**Point defects in crystals that contain barium and their maximum gap near the Fermi level and distance to the site's neighbours**

We look at the maximum gap near the Fermi level and distance to the site's neighbours of 11 point defects in crystals that contain barium. The numbers are calculated, not measured. The method is PBE, and the program is VASP.

| crystal | crystal structure | defect | max. gap near the Fermi level (eV) | mean distance to neighbours (Å) |
|---|---|---|---|---|
| BaZr2PbO6 | Pmm2 | Sr-doped, cell of 40 atoms | 3.351 | 2.962 |
| BaZrO3 | P4/mmm | 16.7% Cl, +1.5% biaxial strain in the (001) plane | 2.918 | 2.410 |
| BaTiO3 | Amm2 | 25% Ga | 2.497 | 2.057 |
| Ba2HfTiO6 | Fm-3m | 25% K | 2.486 | 2.917 |
| BaSi6N8 | Imm2 | 6.25% C | 2.483 | 1.822 |
| BaSn2PbO6 | I-42m | Ta-doped, cell of 30 atoms | 1.492 | 2.015 |
| Ba2HfS4 | I4/mmm | 25% La | 1.223 | 3.223 |
| BaMgSe2 | R-3m | As-doped, cell of 28 atoms | 1.053 | 2.860 |
| Ba2TaBiO6 | R-3 | Sn-doped, cell of 40 atoms | 0.569 | 2.294 |
| BaTi2PbO6 | Imm2 | 25% Fe | 0.525 | 1.870 |
| BaSnO3 | cubic perovskite | Sr-doped, cell of 40 atoms | 0.405 | 2.920 |

The maximum gap near the Fermi level does not follow the distance to the site's neighbours in any clear way. Neither rises nor falls with the other. Ba2HfS4 with 25% La has the largest distance to the site's neighbours here, 3.223 Å. BaSi6N8 with 6.25% C has the smallest, 1.822 Å. For Sr-doped BaZr2PbO6 and Sr-doped BaSnO3, the distance to the site's neighbours nearly matches, at 2.962 Å and 2.920 Å. The maximum gap near the Fermi level clearly does not, at 3.351 eV and 0.405 eV.